## Crystals of space group P4/mmm: longitudinal speed of sound and shear modulus

This log entry collects the longitudinal speed of sound and shear modulus of 9 crystals of space group P4/mmm, calculated at the PET-OMAD-S level in UPET 0.3.1. The mean atomic mass follows from the formula alone and is not an output of the runs.

```
crystal     longitudinal speed of sound (km/s)  shear modulus (GPa)  mean atomic mass (u)
Sc5GaAs6                                   5.2                 42.4                    62
CuAg                                       4.3                 41.9                    86
Ba2TeSe                                    3.4                 18.1                   120
TiMoCN                                     7.9                136.5                    42
ZrHf3N4                                    6.1                151.8                    85
BaPbF4                                     3.7                 18.2                    70
K4TeSe                                     3.2                  8.0                    60
Al2NiOs                                    5.9                110.2                    76
Ti2TaNbRu4                                 5.5                 73.3                    97
```

The highest longitudinal speed of sound in the table belongs to TiMoCN (7.9 km/s), the lowest longitudinal speed of sound to K4TeSe (3.2 km/s). Set side by side, longitudinal speed of sound and shear modulus mostly move in the same direction, a higher longitudinal speed of sound going with a higher shear modulus. Compared with ZrHf3N4, TiMoCN has a higher longitudinal speed of sound, 7.9 km/s against 6.1 km/s, and nevertheless a lower shear modulus, 136.5 GPa against 151.8 GPa.